# Calculated lattice parameter b, formation energy and lattice parameter a for crystals of space group P2_1 that contain nitrogen

We calculated the lattice parameter b, formation energy and lattice parameter a of 7 crystals of space group P2_1 that contain nitrogen with r2SCAN, using VASP. The table shows the results.

```
crystal     b (Å)  formation energy (eV/atom)  a (Å)
Mg2SiGeN4  5.0649                       -1.10  5.386
Zn3MoN4    5.3836                       -0.24  5.610
Ge2PN3     5.9044                        0.29  4.577
Pt2AsN3    5.0828                        0.32  5.125
Sn2PN3     5.4239                        0.36  5.371
Pt2SbN3    5.0724                        0.44  5.858
Pt2BiN3    5.8647                        0.60  4.932
```

The lattice parameter a and the lattice parameter b tend to move in opposite directions: a larger lattice parameter a usually goes with a smaller lattice parameter b. Zn3MoN4 goes against this tendency: its lattice parameter a is larger than that of Mg2SiGeN4 (5.610 Å against 5.386 Å), yet its lattice parameter b is larger (5.3836 Å against 5.0649 Å).